Calculated Fermi velocity and density of states near the Fermi level of crystals of space group P-6m2

I've put the Fermi velocity and density of states near the Fermi level of 8 crystals of space group P-6m2 into the table below. The figures come from r2SCAN+rVV10 calculations run in VASP. For the geometries, I used structures that had been relaxed with rev-vdW-DF2 beforehand. Just to be clear, the mean atomic masses are not computed results but are simply derived from the formulae.

| crystal | mean Fermi velocity (×10⁵ m/s) | DOS within 0.2 eV of the Fermi level (states/eV per atom) | mean atomic mass (u) |
|---|---|---|---|
| HgSnPN | 3.67 | 0.68 | 91.07 |
| ZnSnN2 | 3.06 | 0.19 | 53.03 |
| BaSiN2 | 6.19 | 0.39 | 48.36 |
| SrSiN2 | 5.02 | 0.49 | 35.93 |
| SiGeN2 | 5.14 | 0.45 | 32.18 |
| ZnSiN2 | 3.48 | 0.37 | 30.37 |
| CoBN2 | 5.80 | 0.37 | 24.44 |
| CaSiN2 | 3.23 | 0.75 | 24.04 |

- The density of states near the Fermi level ranges from 0.19 states/eV per atom for ZnSnN2 up to 0.75 states/eV per atom for CaSiN2.
- The density of states near the Fermi level does not follow the mean atomic mass in any clear way in this set.
- CoBN2 and CaSiN2 have almost the same mean atomic mass (24.44 u and 24.04 u), but their density of states near the Fermi level differs clearly (0.37 states/eV per atom against 0.75 states/eV per atom).
- Going down the group in the series CaSiN2 0.75 states/eV per atom, SrSiN2 0.49 states/eV per atom, BaSiN2 0.39 states/eV per atom, the density of states near the Fermi level falls at every step.